Using the unnamed code, I obtained the band gap, volume per atom and minimum optical phonon frequency of 12 crystals of space group Pmmm that contain germanium at the PBEsol level. These calculated values are listed in the table.

```
crystal,band gap (eV),volume per atom (Å³),min. optical phonon at Γ (cm⁻¹)
Ca3GeSe4,1.4,24.5,-87
Zr2SiGe,0.0,18.1,90
TiTaGe2,0.0,15.8,96
Ta4Si3Ge,0.0,15.6,-98
Ti2SiGe,0.0,14.9,91
Ti8Si7Ge,0.0,14.3,91
GeSn3O8,0.7,11.5,85
Ge3SnO8,1.1,10.1,106
Ti3GeO8,1.4,10.1,-79
TiGe3O8,1.3,9.7,109
SiGe3O8,2.2,9.0,141
Si3GeO8,3.9,8.2,192
```

Crystals with a higher minimum optical phonon frequency tend to have a smaller volume per atom, although the trend is not strict. The trend breaks down for TiTaGe2 relative to Ti3GeO8. Its minimum optical phonon frequency is higher, at 96 cm⁻¹ against -79 cm⁻¹, but its volume per atom is larger, at 15.8 Å³ against 10.1 Å³. Of the crystals in the table, Ca3GeSe4 has the largest volume per atom, 24.5 Å³, and Si3GeO8 has the smallest, 8.2 Å³. Band gaps calculated with PBEsol are usually smaller than measured ones. When reading the phonon frequencies in the table, a negative sign should be taken to mean an imaginary frequency. I take such a result to indicate that the structure is not stable as given.